**Crystals of space group R-3m that contain carbon: density and mean nearest-neighbour distance**

Logged here are 11 crystals of space group R-3m that contain carbon with their density and mean nearest-neighbour distance, computed at the PET-OMat-S level using UPET. No calculation was needed for the mean atomic mass, which is fixed by the formula.

| crystal | density (g/cm³) | mean atomic mass (u) | mean nearest-neighbour distance (Å) |
|---|---|---|---|
| V2CN | 5.96 | 32 | 2.05 |
| VAlC2 | 4.56 | 25 | 2.09 |
| Ti4CN3 | 5.22 | 31 | 2.13 |
| Ti3WC4 | 7.60 | 47 | 2.17 |
| Ta2C | 14.71 | 125 | 2.18 |
| TaWC2 | 14.88 | 97 | 2.21 |
| Hf2HC | 12.53 | 92 | 2.28 |
| Zr2C | 6.21 | 65 | 2.30 |
| Zr5C2N3 | 6.92 | 52 | 2.31 |
| Zr2Hf3C5 | 10.14 | 78 | 2.33 |
| Ta2AlC | 11.28 | 100 | 2.36 |

On the whole, crystals with a higher density also have a higher mean atomic mass. The tendency is not without exceptions. Compare Ti3WC4 and Zr2C. Although Ti3WC4 has the higher density (7.60 g/cm³, with 6.21 g/cm³ for Zr2C), its mean atomic mass is lower, at 47 u against 65 u. Although the atoms of Zr2C are heavier than those of Ti3WC4, Zr2C comes out less dense. The reason is volume per atom: 17.325 Å³ against 10.249 Å³.